Table of ionisation energy, band gap and electron affinity: films with (111) faces

Below are calculated values of the ionisation energy, band gap and electron affinity for 8 films with (111) faces. The method throughout was HSE06@PBE, run in GPAW. The geometries used here come from an earlier relaxation with LDA.

```
crystal	crystal structure	film	ionisation energy (eV)	band gap (eV)	electron affinity (eV)
K2S(111)	antifluorite	8.3 Å	4.0	3.0	0.97
CaF2(111)	fluorite	9.2 Å	9.8	8.9	0.99
K2Se(111)	antifluorite	17.2 Å	4.0	3.0	1.06
Cs2TeCl6(111)	Fm-3m	5.8 Å	6.4	3.4	3.04
Cs2GeCl6(111)	Fm-3m	11.4 Å	7.5	3.6	3.93
Ag6SeO2(111)	–	8 Å, Se at the surface	6.1	2.0	4.14
Ag6SO2(111)	–	8 Å, S at the surface	6.3	2.1	4.21
Ag2O(111)	Pn-3m	10.7 Å	5.9	1.4	4.45
```

Electron affinity and band gap broadly run against each other here: a larger electron affinity usually comes with a smaller band gap. It does not hold for Cs2GeCl6(111) against K2S(111): electron affinity 3.93 eV against 0.97 eV, but band gap 3.6 eV against 3.0 eV, so the band gap of Cs2GeCl6(111) is larger. Of the crystals listed, CaF2(111) has the largest band gap, at 8.9 eV, whilst Ag2O(111) has the smallest, at 1.4 eV.